Computed ionisation energy, minimum direct gap and mean nearest-neighbour distance for films that contain silicon

The table below lists the ionisation energy, minimum direct gap and mean nearest-neighbour distance of 8 films that contain silicon, as calculated with LDA in CP2K 2026.2.

| crystal | crystal structure | film | ionisation energy (eV) | minimum direct gap (eV) | mean nearest-neighbour distance (Å) |
|---|---|---|---|---|---|
| SiO2(100) | – | 8 Å, O at the surface | 8.68 | 6.753 | 1.61 |
| Si3N4(0001) | P6_3/m | 7.3 Å | 6.12 | 1.950 | 1.67 |
| SiGeO4(100) | P-42_1m | 4.3 Å | 9.03 | 3.380 | 1.72 |
| SnSiO4(100) | Pmn2_1 | 5.9 Å | 7.97 | 1.586 | 1.75 |
| TiSiO4(100) | Cmmm | 12.5 Å | 7.89 | 1.104 | 1.77 |
| Si15As2N18(0001) | – | 7 Å, As at the surface | 5.47 | 1.134 | 1.78 |
| CdSiN2(010) | Pna2_1 | 6.7 Å | 5.99 | 1.929 | 1.80 |
| SiGe2Pb(11-20) | P3m1 | 8.3 Å | 4.77 | 0.723 | 2.43 |

The mean nearest-neighbour distance ranged from 1.61 Å for SiO2(100) to 2.43 Å for SiGe2Pb(11-20). On the whole, where the minimum direct gap was larger, the mean nearest-neighbour distance was smaller. This tendency did not hold for CdSiN2(010) and TiSiO4(100). Although CdSiN2(010) had the larger minimum direct gap (1.929 eV against 1.104 eV), its mean nearest-neighbour distance of 1.80 Å was larger than the 1.77 Å of TiSiO4(100).